### Work function and density of states near the Fermi level of sheets that contain tungsten

Let us work through a set of 14 sheets that contain tungsten. Their work function and density of states near the Fermi level were calculated with VASP 6.6.1 at the LDA level and are listed below. The atomic positions and cell shapes were taken from a relaxation with PBE+D3(BJ).

```
crystal           form  work function (eV)  DOS within 0.2 eV of the Fermi level (states/eV per atom)
NbWSn2S8  single layer                 6.2                                                       0.39
WTe2          2 layers                 4.6                                                       0.20
Ta2WS6        2 layers                 6.2                                                       0.55
NbWTe4    single layer                 5.2                                                       0.69
NbWS4         2 layers                 6.2                                                       0.47
NbWSe3S       2 layers                 5.8                                                       0.64
NbWMoS6       2 layers                 6.1                                                       0.39
ReWMo2S8  single layer                 4.3                                                       0.54
NbWSe4        2 layers                 5.7                                                       0.55
WSeC          2 layers                 4.6                                                       0.35
WMoTe4        2 layers                 4.7                                                       0.26
WTeC          2 layers                 4.5                                                       0.46
ReWS4         2 layers                 4.5                                                       0.44
TaWSe2S2  single layer                 5.8                                                       0.60
```

Look at Ta2WS6 next to ReWMo2S8: a density of states near the Fermi level of 0.55 states/eV per atom against 0.54 states/eV per atom is hardly a difference, but a work function of 6.2 eV against 4.3 eV clearly is. In this set of crystals, knowing the density of states near the Fermi level tells us little about the work function.